**Change in volume per atom and distance to the site's neighbours across a set of point defects in crystals that contain copper**

Below are the change in volume per atom and distance to the site's neighbours of 11 point defects in crystals that contain copper. All values come from calculations with PET-MAD-S 1.6 in UPET.

| crystal | crystal structure | defect | change in volume (%) | mean distance to neighbours (Å) |
|---|---|---|---|---|
| Al4Cu | I4/mmm | Si-doped, cell of 25 atoms | -0.612 | 2.8074 |
| Cu4Ag3Pt | Pmm2 | 25% Pd | 3.377 | 2.7354 |
| In2Cu2Se3S | C2 | 8.33% Cl | 1.038 | 2.8704 |
| Cu2O | Pn-3m | 12.5% N | -0.445 | 1.8025 |
| Cu2ZnSnS4 | I-4 | Ag-doped, cell of 32 atoms | -0.722 | 2.4716 |
| Al6Cu2Ru | Cmmm | 8.33% Pb | 3.729 | 2.6603 |
| Cu4ICl3 | R3m | Te-doped, −1% biaxial strain in the (111) plane, cell of 32 atoms | -0.816 | 2.4979 |
| InCuSe2 | P3m1 | 11.1% Cd, +1% biaxial strain in the (0001) plane | 0.157 | 2.6667 |
| MgCuPI | Pmm2 | 12.5% Te | 2.108 | 2.6862 |
| CuS2 | Pa-3 | 12.5% Se | 2.600 | 2.1800 |
| ZnCu | R-3m | In-doped, cell of 32 atoms | 2.318 | 2.6988 |

- In this table, the distance to the site's neighbours and the change in volume per atom show no clear relation.
- The largest distance to the site's neighbours in the table belongs to In2Cu2Se3S with 8.33% Cl (2.8704 Å), the smallest to Cu2O with 12.5% N (1.8025 Å).
- Although the distance to the site's neighbours of Al6Cu2Ru with 8.33% Pb (2.6603 Å) is close to that of InCuSe2 with 11.1% Cd (2.6667 Å), the changes in volume per atom are clearly apart, 3.729 % and 0.157 %.